## Calculated energy above the bulk and layer spacing across sheets that contain scandium

The table below lists the energy above the bulk and layer spacing of 13 sheets that contain scandium, all calculated with PET-OMat-S+D3(BJ) in UPET 0.3.1.

```
crystal            form  energy above the bulk (J/m²)  layer spacing (Å)
ScAlCl6        2 layers                           0.2             5.8688
ScCl3          4 layers                           0.2             5.8911
ScHO2          2 layers                           1.0             6.4493
ScGaS3         2 layers                           0.5             8.9418
ScAsTeSe2      2 layers                           0.7             9.4134
ScInSe3        3 layers                           0.5             9.5398
Sc2BiSbTe2Se4  2 layers                           0.6             9.6734
Sc2Sb2Te3S3    2 layers                           0.4             9.6890
ScSb3Te2Se4    2 layers                           0.5             9.7031
Sc2Te2S        2 layers                           0.4             9.7204
ScBiTe2S       2 layers                           0.7             9.7475
ScSbTe2Se      2 layers                           0.4             9.9026
Sc2BiSbTe6     2 layers                           0.6            10.0686
```

The largest layer spacing belongs to Sc2BiSbTe6 (10.0686 Å) and the smallest to ScAlCl6 (5.8688 Å). This set of crystals reveals no clear connection between the energy above the bulk and the layer spacing. On average, the layer spacing comes to 9.7398 Å for the 8 crystals that contain tellurium and to 7.3382 Å for the rest.